Table of static permittivity, density, refractive index and volume per atom: crystals that contain phosphorus

Below are static permittivity, density, refractive index and volume per atom for 6 crystals that contain phosphorus. The values come from r2SCAN calculations run in the unnamed code.

```
crystal     structure  static relative permittivity  density (g/cm³)  long-wavelength refractive index  volume per atom (Å³)
KMgP           P4/nmm                          10.2             2.10                              2.31                 24.92
Al4As3P          Amm2                          10.0             3.39                              2.82                 22.27
MgSiAsP    I2_12_12_1                          10.5             2.98                              2.86                 22.07
MgGeP2          I-42d                          10.6             2.99                              2.90                 22.05
Al2Ga4P5N          C2                          11.6             3.77                              2.95                 18.40
GaP              R-3m                          12.2             4.11                              3.31                 20.36
```

24.92 Å³ for KMgP is the largest volume per atom listed. The smallest is 18.40 Å³, for Al2Ga4P5N. Sorting by volume per atom brings out an inverse trend. A larger volume per atom generally means a lower refractive index. The tendency does not always hold. For GaP, the volume per atom is larger than for Al2Ga4P5N (20.36 Å³ against 18.40 Å³), and still its refractive index is higher (3.31 against 2.95).